## Ionisation energy, electron affinity and minimum direct gap of films that contain copper

The values of ionisation energy, electron affinity and minimum direct gap shown here for 13 films that contain copper were obtained from calculations with HSE06, run in VASP. Structural relaxation was carried out in advance with PBE, and the values were calculated for those structures.

| crystal | crystal structure | film | ionisation energy (eV) | electron affinity (eV) | minimum direct gap (eV) |
|---|---|---|---|---|---|
| InCuO2(11-20) | R-3m | 10.1 Å | 5.453 | 4.051 | 1.4 |
| GaCuO2(11-20) | P6_3/mmc | 7.6 Å | 5.702 | 3.686 | 2.0 |
| LaCuSO(11-20) | P-6m2 | 8.0 Å | 4.217 | 1.415 | 3.0 |
| AlCuS2(110) | I-42d | 9.4 Å | 6.434 | 3.855 | 2.9 |
| Cu3AgO2(0001) | R-3m | 6.1 Å | 6.263 | 4.063 | 2.3 |
| GaCuPCl(11-20) | R3m | 7.7 Å | 6.189 | 3.315 | 3.0 |
| ScCuS2(11-20) | P3m1 | 7.5 Å | 5.769 | 3.213 | 2.6 |
| CuInS2(110) | I-42d | 9.9 Å | 5.831 | 4.223 | 1.6 |
| CuAgCl2(11-20) | P3m1 | 3.9 Å | 6.237 | 3.253 | 3.0 |
| Cu2HgI4(101) | I-42m | 11.1 Å | 6.187 | 4.139 | 2.0 |
| InCuSe2(100) | Pmn2_1 | 6.2 Å | 5.658 | 4.239 | 1.4 |
| AlGaCu2O4(11-20) | P-3m1 | 7.4 Å | 5.652 | 3.357 | 2.3 |
| Cu3AuSO(11-20) | R3m | 6.6 Å | 5.978 | 3.783 | 2.2 |

The 3 crystals that contain indium have a mean minimum direct gap of 1.5 eV, compared with 2.5 eV for the others. As a rule, though not without exceptions, the electron affinity is smaller for crystals whose minimum direct gap is larger. The comparison of Cu3AgO2(0001) with GaCuO2(11-20) runs against the tendency: the minimum direct gap of Cu3AgO2(0001) is larger (2.3 eV against 2.0 eV), whereas its electron affinity is larger (4.063 eV against 3.686 eV). Likewise, AlCuS2(110) has the larger minimum direct gap when set against AlGaCu2O4(11-20), at 2.9 eV versus 2.3 eV, while its electron affinity, at 3.855 eV, is larger than the 3.357 eV of AlGaCu2O4(11-20).